**Table of formation energy, lattice parameter c, density and density of states near the Fermi level for crystals of space group P312 that contain nitrogen**

All entries in the table come from LDA calculations in VASP 6.6.1 and give the formation energy, lattice parameter c, density and density of states near the Fermi level of 8 crystals of space group P312 that contain nitrogen.

\begin{tabular}{lrrrr}
\hline
crystal & formation energy (eV/atom) & c (Å) & density (g/cm³) & DOS within 0.2 eV of the Fermi level (states/eV per atom) \\
\hline
V6CN2 & -1.033 & 4.4527 & 6.295 & 0.5 \\
Ta6CN2 & -1.031 & 4.8830 & 15.898 & 0.3 \\
Nb6CN2 & -0.960 & 4.9276 & 8.259 & 0.3 \\
V6PN2 & -0.876 & 4.4994 & 5.964 & 0.7 \\
V6AsN2 & -0.699 & 4.4857 & 6.402 & 0.8 \\
V6SbN2 & -0.448 & 4.4642 & 6.589 & 0.8 \\
V6BiN2 & -0.328 & 4.4713 & 7.640 & 0.9 \\
Ru6CN2 & 0.220 & 4.8943 & 10.845 & 0.9 \\
\hline
\end{tabular}

Ru6CN2 has the highest formation energy (0.220 eV/atom) and V6CN2 the lowest formation energy (−1.033 eV/atom). The density of states near the Fermi level is usually higher where the formation energy is higher. The trend does not hold for Nb6CN2 and V6CN2, among others: Nb6CN2 has the higher formation energy of the two (−0.960 eV/atom against −1.033 eV/atom) but a lower density of states near the Fermi level (0.3 states/eV per atom against 0.5 states/eV per atom). Along V6PN2 −0.876 eV/atom, V6AsN2 −0.699 eV/atom, V6SbN2 −0.448 eV/atom, V6BiN2 −0.328 eV/atom, where one element moves down its group, each step brings a rise in formation energy.